# Computed maximum atomic spin moment and formation energy of selected crystals that contain boron

Listed here are 15 crystals that contain boron together with their maximum atomic spin moment and formation energy. The values come from PBE calculations run in VASP 6.6.1.

| crystal | max. spin moment of an atom (μB) | formation energy (eV/atom) |
|---|---|---|
| CaVCo3B (P6/mmm) | 0.0 | −0.16 |
| Cr3Co4B7 (Cmcm) | 1.8 | −0.30 |
| MgNiB (P6_222) | 0.0 | −0.17 |
| VRu3B4 (P6_3/m) | 0.0 | −0.26 |
| Mn2NiMo3B (Fd-3m) | 0.0 | −0.03 |
| Hf7Fe3B2C6 (P6/mmm) | 1.8 | −0.21 |
| Li5Co5B2 (F-43m) | 1.4 | 0.30 |
| NbCr5B3 (Pmma) | 0.0 | −0.34 |
| La2AlFe2B2 (C2/c) | 0.0 | −0.22 |
| V2Fe12Ni9B6 (Fm-3m) | 1.7 | −0.21 |
| Tl2CoPd5B2 (P4/mbm) | 1.9 | 0.13 |
| Ca2Co2Rh3B4 (Fmmm) | 0.0 | −0.51 |
| Mg2Ni4Ag6B (Fd-3m) | 0.0 | 0.02 |
| Mn4Fe18MoB6 (F-43m) | 2.4 | −0.18 |
| VMn12Fe10B6 (F-43m) | 2.2 | −0.21 |

The formation energy ranges from −0.51 eV/atom for Ca2Co2Rh3B4 to 0.30 eV/atom for Li5Co5B2. No clear trend links the maximum atomic spin moment to the formation energy in the data shown.